The effective electron mass and band gap of 10 crystals of four elements were calculated with PBEsol in CP2K and are tabulated below. Structural relaxation preceded the calculations and was done with r2SCAN.

```
crystal	structure	electron mass (mₑ)	band gap (eV)
Rb2Au2I3Cl3	P1	0.1	0.37
Rb2InAgCl6	Fm-3m	0.3	0.78
LaHfNO2	Pmma	0.4	1.14
MgAg2C2O6	R-3	0.6	1.23
Rb2AgBiCl6	Fm-3m	0.4	1.58
TiSiGe2O8	Cmmm	1.2	1.60
LiHf2AlO6	Pmm2	0.5	2.15
LaLuMgO4	I4mm	0.5	2.76
LiWSbO6	Imma	1.0	2.77
LuYSc2O6	Imm2	0.6	3.31
```

Among these crystals the effective electron mass is largest for TiSiGe2O8 (1.2 mₑ) and smallest for Rb2Au2I3Cl3 (0.1 mₑ). Effective electron mass and band gap tend to rise together, a larger effective electron mass mostly going with a larger band gap. TiSiGe2O8 departs from this: its effective electron mass is larger than that of LuYSc2O6 (1.2 mₑ against 0.6 mₑ), yet its band gap is smaller (1.60 eV against 3.31 eV).